# Table of Young's modulus and minimum optical phonon frequency for crystals of space group P2

The table below lists the Young's modulus and minimum optical phonon frequency of 14 crystals of space group P2, all calculated with SevenNet-0 in SevenNet.

```
crystal     Young's modulus (GPa)  min. optical phonon at Γ (cm⁻¹)
HfSiSn2O8                   219.2                            129.5
Sc2TaNbO8                   162.2                            107.8
SiSn2PbO8                   164.7                            105.1
SiCO4                       161.1                             89.6
AlCuW2O8                    122.2                             87.4
MgCdW2O8                    120.1                             83.2
HfTiNb2Si8                  151.7                             81.8
Na6BiSbO8                    92.4                             78.8
HfTiMo2Si8                  144.0                             71.7
GeCO4                       116.7                             71.4
InCuW2O8                     91.5                             63.2
W5Mo3                        71.0                             57.9
NiCu2Ag                      89.3                             49.3
SnCO4                        68.9                             30.4
```

There is a general tendency for the minimum optical phonon frequency to be higher where the Young's modulus is higher. An exception is HfTiNb2Si8: its Young's modulus (151.7 GPa) is higher than that of AlCuW2O8 (122.2 GPa), yet its minimum optical phonon frequency, 81.8 cm⁻¹, is lower than that of AlCuW2O8 (87.4 cm⁻¹). A mean minimum optical phonon frequency of 95.5 cm⁻¹ is found for the 5 entries that contain silicon, while the remaining entries give 69.9 cm⁻¹.